The table below lists the mean nearest-neighbour distance and surface energy of 11 films with (0001) faces, as I calculated them with PET-OMat-S in UPET.

```
crystal        crystal structure    film  mean nearest-neighbour distance (Å)  surface energy (J/m²)
Mn3Sn(0001)             P6_3/mmc   8.5 Å                               2.5536                   1.38
Sr3AlN3(0001)             P6_3/m   8.0 Å                               2.1737                   0.48
ZnSnO3(0001)                 R-3  14.3 Å                               2.0207                   0.35
GeO2(0001)                P3_121   7.6 Å                               1.7703                   0.84
Nb2WMo2(0001)               R-3m  13.8 Å                               2.6962                   3.13
LiMg2(0001)             P6_3/mmc   7.6 Å                               3.0658                   0.63
Hf(0001)                     hcp   7.6 Å                               3.0885                   1.85
Pt2Rh(0001)            CdI2 type   6.8 Å                               2.7429                   1.35
Rh3Si2(0001)               P-3m1  15.1 Å                               2.4110                   1.66
FeRu3(0001)             P6_3/mmc   6.2 Å                               2.5335                   2.39
Si3N4(0001)               P6_3/m   4.3 Å                               1.6746                   2.82
```

In these data the surface energy shows no clear dependence on the mean nearest-neighbour distance. The crystals Nb2WMo2(0001) and Pt2Rh(0001) have nearly the same mean nearest-neighbour distance (2.6962 Å and 2.7429 Å), but their surface energy differs clearly: 3.13 J/m² against 1.35 J/m².